### Calculated effective electron mass, volume per atom and Debye temperature of crystals that contain zinc

The table lists the effective electron mass, volume per atom and Debye temperature of 9 crystals that contain zinc, calculated with PBEsol in VASP.

<table>
<tr><th>crystal</th><th>structure</th><th>electron mass (mₑ)</th><th>volume per atom (Å³)</th><th>elastic Debye temperature (K)</th></tr>
<tr><td>Zn2TeSe</td><td>P3m1</td><td>0.1</td><td>25.16</td><td>241.43</td></tr>
<tr><td>MgZn3CdSe5</td><td>Imm2</td><td>0.1</td><td>24.23</td><td>240.07</td></tr>
<tr><td>Zn6Se5S</td><td>P3m1</td><td>0.1</td><td>21.88</td><td>281.06</td></tr>
<tr><td>MgZn3Se2S2</td><td>Cmm2</td><td>0.2</td><td>21.61</td><td>297.20</td></tr>
<tr><td>ZnO</td><td>rock salt</td><td>0.2</td><td>9.76</td><td>494.45</td></tr>
<tr><td>Ba2ZnTeO6</td><td>Fm-3m</td><td>0.2</td><td>13.50</td><td>412.02</td></tr>
<tr><td>Mg2ZnCdS4</td><td>Pm</td><td>0.2</td><td>22.20</td><td>293.13</td></tr>
<tr><td>Sc2ZnO4</td><td>spinel</td><td>0.4</td><td>11.80</td><td>606.19</td></tr>
<tr><td>Mg3ZnF8</td><td>Immm</td><td>0.5</td><td>11.10</td><td>535.83</td></tr>
</table>

- Crystals with a higher Debye temperature mostly have a larger effective electron mass as well.
- The tendency does not hold for Sc2ZnO4 and Mg3ZnF8. With a Debye temperature of 606.19 K against 535.83 K, Sc2ZnO4 still has an effective electron mass of 0.4 mₑ, which is smaller than the 0.5 mₑ of Mg3ZnF8.
- Averaged over the 4 crystals that contain selenium, the Debye temperature is 264.94 K. For the rest it is 468.32 K.
- The Debye temperature is highest for Sc2ZnO4 and lowest for MgZn3CdSe5, with values of 606.19 K and 240.07 K.